I computed the elastic constant C11, Young's modulus and lattice parameter a for 13 crystals with the fluorite structure with PET-OMat-S, using UPET 0.3.1, and collect the results in the following table.

```
crystal,C11 (GPa),Young's modulus (GPa),a (Å)
LaH2,84.44,80,5.6525
PtSn2,115.66,14,6.5471
MnAl2,125.95,109,5.9135
ScH2,132.48,123,4.7819
LuH2,136.56,144,5.0148
NiGe2,156.42,68,5.7261
CoGe2,190.03,120,5.6536
ZrS2,233.15,74,6.2632
CoSi2,254.06,209,5.3569
SnO2,433.59,122,5.1490
ZrO2,519.01,273,5.1176
HfO2,559.43,302,5.0712
TiO2,574.51,200,4.8369
```

I find the highest elastic constant C11 for TiO2 (574.51 GPa) and the lowest for LaH2 (84.44 GPa). Crystals with a higher elastic constant C11 mostly have a higher Young's modulus as well.

I note an exception in ZrS2 and ScH2: ZrS2 has the higher elastic constant C11 (233.15 GPa, against 132.48 GPa for ScH2), while its Young's modulus of 74 GPa is lower than the 123 GPa of ScH2. Averaged over the 4 crystals that contain oxygen, the elastic constant C11 is 521.63 GPa. The remaining crystals average 158.75 GPa.